Calculated values for crystals of space group Amm2: mean nearest-neighbour distance and density of states near the Fermi level

For 9 crystals of space group Amm2, the mean nearest-neighbour distance and density of states near the Fermi level were computed with Quantum ESPRESSO using PBEsol. The values are collected in the table below.

\begin{tabular}{lrr}
\hline
crystal & mean nearest-neighbour distance (Å) & DOS within 0.2 eV of the Fermi level (states/eV per atom) \\
\hline
GePbH8 & 1.1062 & 0.2 \\
Al4As3N & 2.1871 & 0.1 \\
Ta4NbN5 & 2.2114 & 0.0 \\
Ni5PtSi3 & 2.2850 & 0.3 \\
ZrTiSi4 & 2.5257 & 0.2 \\
ScVSi2Ge2 & 2.5517 & 0.3 \\
HfTiGe2 & 2.6346 & 0.4 \\
ScTaPt2 & 2.6785 & 0.6 \\
SrScSi2Sn2 & 2.8757 & 0.4 \\
\hline
\end{tabular}

Broadly speaking, mean nearest-neighbour distance and density of states near the Fermi level move together: the crystals whose mean nearest-neighbour distance is larger mostly show a higher density of states near the Fermi level. The tendency is not without exceptions. Thus Ta4NbN5 has a larger mean nearest-neighbour distance than GePbH8 (2.2114 Å against 1.1062 Å), yet its density of states near the Fermi level is lower: 0.0 states/eV per atom compared with 0.2 states/eV per atom. At the upper end of the mean nearest-neighbour distance values stands SrScSi2Sn2 with 2.8757 Å. The lower end is held by GePbH8, with 1.1062 Å.